For 6 crystals of space group I-42d that contain sulfur, the basal-plane phonon-limited electron mobility at 300 K and lattice parameter a given below were calculated with r2SCAN in VASP. Mobilities combine HSE06 bands (VASP) with GGA electron–phonon couplings (Quantum ESPRESSO).

```
crystal,basal-plane phonon-limited electron mobility at 300 K (cm²/(V s)),a (Å)
B2CS,791.3,4.15
Al2CS,554.8,5.01
ZnBeS2,222.8,5.15
SiS2,119.5,5.54
SnS2,89.2,5.92
GeS2,13.4,5.67
```

The lattice parameter a broadly decreases as the basal-plane phonon-limited electron mobility at 300 K increases across the table. SnS2 is an exception: its basal-plane phonon-limited electron mobility at 300 K is higher than that of GeS2 (89.2 cm²/(V s) against 13.4 cm²/(V s)), yet its lattice parameter a is larger (5.92 Å against 5.67 Å).